# The minimum optical phonon frequency, maximum zone-centre phonon frequency without LO shift and transverse speed of sound of crystals of space group R3c

Here we look at 9 crystals of space group R3c. For each one, the table gives the minimum optical phonon frequency, maximum zone-centre phonon frequency without LO shift and transverse speed of sound, calculated with MACE-MPA-0+D3(BJ) using MACE 0.3.16.

| crystal | min. optical phonon at Γ (cm⁻¹) | max. phonon at Γ, no LO shift (cm⁻¹) | transverse speed of sound (km/s) |
|---|---|---|---|
| NaBiO3 | 120.2 | 671 | 2.57 |
| ScAlO3 | 231.9 | 718 | 5.09 |
| AlInO3 | 140.2 | 673 | 3.96 |
| GaInO3 | 130.4 | 624 | 3.30 |
| ScInO3 | 139.8 | 623 | 3.63 |
| MgTiO3 | 234.1 | 802 | 4.59 |
| ZrZnO3 | 76.7 | 714 | 3.34 |
| HfZnO3 | 41.0 | 747 | 3.08 |
| LuGaO3 | 125.0 | 636 | 2.82 |

The transverse speed of sound runs from 2.57 km/s for NaBiO3 up to 5.09 km/s for ScAlO3. There is a tendency here: a higher transverse speed of sound usually goes along with a higher minimum optical phonon frequency. The trend is not followed by ZrZnO3 and LuGaO3. The transverse speed of sound of ZrZnO3 is higher (3.34 km/s, against 2.82 km/s for LuGaO3), while the minimum optical phonon frequency of ZrZnO3, at 76.7 cm⁻¹, is lower than the 125.0 cm⁻¹ of LuGaO3. Likewise, HfZnO3 has a higher transverse speed of sound than NaBiO3 (3.08 km/s and 2.57 km/s), and still its minimum optical phonon frequency (41.0 cm⁻¹) is lower than that of NaBiO3 (120.2 cm⁻¹).